# Crystals that contain iron and their calculated maximum atomic spin moments

For 7 crystals that contain iron we calculated the maximum atomic spin moments with PBE in FLEUR MaX-R8.1, and the table collects the results. Before any of this, the structures had already been relaxed with PBEsol. Keep in mind that the mean atomic mass comes from the formula, not from the calculations.

```
crystal            mean atomic mass (u)  max. spin moment of an atom (μB)
FeNi2Pt (P4/mmm)                   92.1                               3.0
FeAg3 (Pmm2)                       94.9                               3.0
Fe3Ni8Pt (Pmmm)                    69.3                               2.9
Fe2CoNi5 (P4/mmm)                  58.0                               2.8
FeTe (rock salt)                   91.7                               2.5
FeW (Cmmm)                        119.8                               1.9
YZrFe4 (F-43m)                     67.3                               1.8
```

The mean atomic mass and the maximum atomic spin moment seem unrelated for these crystals, at least in any way the table makes clear. The 3 crystals that contain nickel have a mean maximum atomic spin moment of 2.9 μB. For the rest, the mean is 2.3 μB.